# Calculated minimum optical phonon frequency and Fermi velocity of crystals of space group F-43m

None of the numbers below were measured. The minimum optical phonon frequency and Fermi velocity of these 11 crystals of space group F-43m were calculated with PBEsol in VASP.

```
crystal   min. optical phonon at Γ (cm⁻¹)  mean Fermi velocity (×10⁵ m/s)
Ag2HgGe                                57                           8.567
Ag2AuGe                                92                          10.583
CuAgPdBi                               95                           7.905
CuAgPdSb                              105                           8.449
LiGaAuPt                              120                          10.129
AlNiRuW                               155                           2.982
CoNi2Pd                               174                           2.112
Li2GaRh                               184                           7.843
Li2AlRu                               256                           5.773
BeFeNiSi                              275                           2.970
BeFeCoSi                              288                           3.664
```

Here Fermi velocity and minimum optical phonon frequency pull in opposite directions. Where the Fermi velocity is higher, the minimum optical phonon frequency is usually lower. Compare BeFeCoSi with CoNi2Pd. BeFeCoSi has a higher Fermi velocity, 3.664 ×10⁵ m/s against 2.112 ×10⁵ m/s, and still its minimum optical phonon frequency, at 288 cm⁻¹, is higher than that of CoNi2Pd, at 174 cm⁻¹. BeFeCoSi has the highest minimum optical phonon frequency in the table, at 288 cm⁻¹, and Ag2HgGe the lowest, at 57 cm⁻¹.